Calculated values of the minimum direct gap, mean nearest-neighbour distance and density are presented for 17 crystals that contain fluorine. The calculations were carried out with GPAW at the r2SCAN level. Values of the mean atomic mass are derived from the formula rather than from the calculations.

| crystal | structure | mean atomic mass (u) | minimum direct gap (eV) | mean nearest-neighbour distance (Å) | density (g/cm³) |
|---|---|---|---|---|---|
| BaZnAsF | P4/nmm | 74 | 0.577 | 2.61 | 5.7 |
| InF3 | R-3c | 43 | 5.114 | 2.08 | 4.9 |
| CsF | rock salt | 76 | 6.226 | 3.01 | 4.6 |
| CsF | zinc blende | 76 | 5.696 | 2.85 | 3.5 |
| CsF | P6_3/mmc | 76 | 5.231 | 2.91 | 3.8 |
| BaScGeF | P4/nmm | 68 | 0.936 | 2.71 | 4.4 |
| ScF3 | P-3m1 | 25 | 6.392 | 2.10 | 3.5 |
| Na2LiTlF6 | Fm-3m | 37 | 4.142 | 2.17 | 4.5 |
| RbKCd2F6 | Fm-3m | 46 | 3.815 | 2.38 | 4.5 |
| CaF2 | rutile | 26 | 7.564 | 2.25 | 2.7 |
| CsKH2F4 | I422 | 31 | 7.290 | 1.60 | 3.2 |
| K2SnF6 | P-3m1 | 35 | 6.519 | 2.14 | 3.8 |
| Rb2SiF6 | Fm-3m | 35 | 8.253 | 1.99 | 3.5 |
| BaBrF | P4/nmm | 79 | 5.415 | 2.93 | 5.1 |
| CuBiF4 | R-3m | 58 | 1.069 | 2.30 | 6.8 |
| Ca4Cl5F3 | P-43m | 33 | 5.754 | 2.72 | 2.6 |
| NaSbF6 | Fm-3m | 32 | 6.464 | 1.93 | 3.0 |

In broad terms, the minimum direct gap tends to be smaller where the density is higher. Comparing Rb2SiF6 with Ca4Cl5F3 illustrates a departure from the trend. With a density of 3.5 g/cm³ against 2.6 g/cm³, Rb2SiF6 might be expected to follow the pattern, yet its minimum direct gap of 8.253 eV is larger than the 5.754 eV found for Ca4Cl5F3.